We report the birefringence, estimated Vickers hardness, effective hole mass and formation energy of 7 crystals that contain carbon. All values were obtained from PBE calculations performed with Quantum ESPRESSO 7.5.

```
crystal            birefringence, extraordinary less ordinary index  estimated Vickers hardness (GPa)  hole mass (mₑ)  formation energy (eV/atom)
SiC (zinc blende)                                             0.000                              28.2           0.492                      -0.271
Si5SnC6 (P31m)                                                0.063                              24.3           0.655                      -0.063
SnC (zinc blende)                                             0.000                              12.7           0.151                       0.765
Si3SnC4 (P-43m)                                               0.000                              22.2           0.605                       0.084
SiSn3C4 (P-43m)                                               0.000                              15.1           0.511                       0.568
SiC (P6_3mc)                                                  0.055                              28.1           0.613                      -0.272
Si5SnC6 (P3m1)                                                0.085                              23.4           0.609                       0.003
```

Crystals with a higher estimated Vickers hardness tend to have a lower formation energy. One departure from the trend concerns SiC (zinc blende) and SiC (P6_3mc): the estimated Vickers hardness of SiC (zinc blende) is higher (28.2 GPa versus 28.1 GPa), yet its formation energy (-0.271 eV/atom) is higher than that of SiC (P6_3mc) (-0.272 eV/atom). Of all entries, SiC (zinc blende) shows the highest estimated Vickers hardness, 28.2 GPa, whereas the estimated Vickers hardness of SnC, 12.7 GPa, is the lowest.